## Films with (010) faces that contain nitrogen: band gap, ionisation energy and surface energy

Calculations with PBEsol in GPAW gave the band gap, ionisation energy and surface energy of the 7 films with (010) faces that contain nitrogen listed here.

| crystal | crystal structure | film | band gap (eV) | ionisation energy (eV) | surface energy (J/m²) |
|---|---|---|---|---|---|
| Ge2N2O(010) | Cc | 5.4 Å | 2.47 | 6.79 | 1.0 |
| ZnSiN2(010) | Pna2_1 | 9.4 Å | 2.53 | 6.12 | 2.2 |
| MgSiN2(010) | Pna2_1 | 9.7 Å | 2.96 | 5.54 | 2.1 |
| AlIn2N3(010) | Imm2 | 15.2 Å | 0.59 | 5.18 | 1.7 |
| AlBN2(010) | Cm | 6.7 Å | 2.08 | 4.91 | 2.1 |
| YIn2N3(010) | Immm | 4.8 Å | 0.51 | 4.11 | 0.9 |
| ScAlN2(010) | Pmmn | 6.5 Å | 1.15 | 4.03 | 1.2 |

Crystals with a larger band gap tended to have a higher ionisation energy as well. Not every crystal followed this tendency. MgSiN2(010), with a band gap of 2.96 eV, had a larger band gap than Ge2N2O(010) (2.47 eV), yet its ionisation energy of 5.54 eV was lower than the 6.79 eV of Ge2N2O(010). No crystal in the table exceeded MgSiN2(010) in band gap, which came to 2.96 eV, and none fell below YIn2N3(010), at 0.51 eV. For the 3 crystals that contain aluminium, the mean band gap came to 1.27 eV. The remaining crystals averaged 2.12 eV.